The table below lists outward shift of the neighbours and maximum shift of a host atom for 8 tin vacancies, all calculated with PBEsol in the unnamed plane-wave code.

| crystal | crystal structure | defect | mean outward shift of neighbours (Å) | max. shift of a host atom (Å) |
|---|---|---|---|---|
| La3Co4Sn13 | Pm-3n | Sn vacancy (12-fold site), cell of 39 atoms | 0.0 | 0.041 |
| In5Sn | R32 | Sn vacancy, cell of 23 atoms | −0.1 | 0.090 |
| SnPbSe2 | Cm | Sn vacancy (site 1 of 3), cell of 23 atoms | 0.1 | 0.189 |
| SnC | P6_3mc | Sn vacancy (site 4 of 4), cell of 47 atoms | 0.2 | 0.219 |
| CdCu2SnSe4 | I-42m | Sn vacancy, cell of 31 atoms | −0.3 | 0.256 |
| SiGeSn2 | P3m1 | Sn vacancy (next to 1 Ge and 3 Sn), cell of 31 atoms | −0.6 | 0.634 |
| SiGe6Sn5 | P31m | Sn vacancy (site 1 of 2), cell of 35 atoms | −0.6 | 0.641 |
| Ni2Cu3AgSn2 | Pm | Sn vacancy (site 2 of 2), cell of 31 atoms | −0.3 | 2.466 |

- For most of these crystals, a larger maximum shift of a host atom goes along with a smaller outward shift of the neighbours.
- The tendency does not hold for the Sn vacancy in SnC compared with the Sn vacancy in La3Co4Sn13. Although the maximum shift of a host atom of the Sn vacancy in SnC is larger, at 0.219 Å against 0.041 Å, its outward shift of the neighbours of 0.2 Å is larger than the 0.0 Å of the Sn vacancy in La3Co4Sn13.
- A further counterexample: the Sn vacancy in Ni2Cu3AgSn2 has a larger maximum shift of a host atom than the Sn vacancy in SiGeSn2, 2.466 Å compared with 0.634 Å, and still its outward shift of the neighbours (−0.3 Å) is larger than that of the Sn vacancy in SiGeSn2 (−0.6 Å).